Each row below is one of 13 crystals that contain yttrium, with its elastic constant C11, transverse speed of sound, minimum optical phonon frequency and bulk modulus as calculated by VASP using PBEsol.

```json
[
  {"crystal": "YRu2P2", "structure": "I4/mmm", "C11 (GPa)": 350, "transverse speed of sound (km/s)": 3.8, "min. optical phonon at Γ (cm⁻¹)": 114.75, "bulk modulus (GPa)": 182.0},
  {"crystal": "YScGaN3", "structure": "P3m1", "C11 (GPa)": 347, "transverse speed of sound (km/s)": 3.7, "min. optical phonon at Γ (cm⁻¹)": 93.54, "bulk modulus (GPa)": 194.9},
  {"crystal": "Y2ScInN4", "structure": "P4mm", "C11 (GPa)": 336, "transverse speed of sound (km/s)": 3.8, "min. optical phonon at Γ (cm⁻¹)": 31.17, "bulk modulus (GPa)": 175.7},
  {"crystal": "Y2Sc3N5", "structure": "R-3m", "C11 (GPa)": 375, "transverse speed of sound (km/s)": 5.3, "min. optical phonon at Γ (cm⁻¹)": 101.74, "bulk modulus (GPa)": 191.3},
  {"crystal": "Ba2YNbO6", "structure": "Fm-3m", "C11 (GPa)": 299, "transverse speed of sound (km/s)": 3.6, "min. optical phonon at Γ (cm⁻¹)": -103.16, "bulk modulus (GPa)": 148.5},
  {"crystal": "YAlO3", "structure": "cubic perovskite", "C11 (GPa)": 405, "transverse speed of sound (km/s)": 5.2, "min. optical phonon at Γ (cm⁻¹)": -80.07, "bulk modulus (GPa)": 216.2},
  {"crystal": "LuYZnOs", "structure": "F-43m", "C11 (GPa)": 154, "transverse speed of sound (km/s)": 2.0, "min. optical phonon at Γ (cm⁻¹)": 96.41, "bulk modulus (GPa)": 113.1},
  {"crystal": "YAgSb2", "structure": "P4/nmm", "C11 (GPa)": 129, "transverse speed of sound (km/s)": 2.2, "min. optical phonon at Γ (cm⁻¹)": 59.33, "bulk modulus (GPa)": 75.6},
  {"crystal": "YGa2N3", "structure": "I-4m2", "C11 (GPa)": 270, "transverse speed of sound (km/s)": 2.5, "min. optical phonon at Γ (cm⁻¹)": 120.39, "bulk modulus (GPa)": 151.9},
  {"crystal": "Y2GaN3", "structure": "I4/mmm", "C11 (GPa)": 307, "transverse speed of sound (km/s)": 4.2, "min. optical phonon at Γ (cm⁻¹)": -250.49, "bulk modulus (GPa)": 163.7},
  {"crystal": "LiYSe2", "structure": "R-3m", "C11 (GPa)": 100, "transverse speed of sound (km/s)": 2.4, "min. optical phonon at Γ (cm⁻¹)": 130.19, "bulk modulus (GPa)": 45.5},
  {"crystal": "YSc2AlN4", "structure": "P4/mmm", "C11 (GPa)": 378, "transverse speed of sound (km/s)": 5.5, "min. optical phonon at Γ (cm⁻¹)": -186.42, "bulk modulus (GPa)": 193.0},
  {"crystal": "YSc2InN4", "structure": "I-4m2", "C11 (GPa)": 344, "transverse speed of sound (km/s)": 4.6, "min. optical phonon at Γ (cm⁻¹)": 140.37, "bulk modulus (GPa)": 190.6}
]
```

If you sort by transverse speed of sound, YSc2AlN4 comes out on top with 5.5 km/s, while LuYZnOs sits at the bottom with 2.0 km/s. Crystals with a higher elastic constant C11 tend to have a higher transverse speed of sound as well, though not in every case. One exception is YScGaN3. Its elastic constant C11 is higher than that of Y2GaN3 (347 GPa against 307 GPa), yet its transverse speed of sound is lower (3.7 km/s against 4.2 km/s). If you split the table, the 5 crystals that contain scandium come to a mean transverse speed of sound of 4.6 km/s, compared with 3.2 km/s for the rest. Negative values in this phonon table are how the workflow reports imaginary frequencies. If one appears, the structure is not stable in the form given here. These calculations cover properties, not whether a crystal can be made, and some of the crystals listed are purely hypothetical.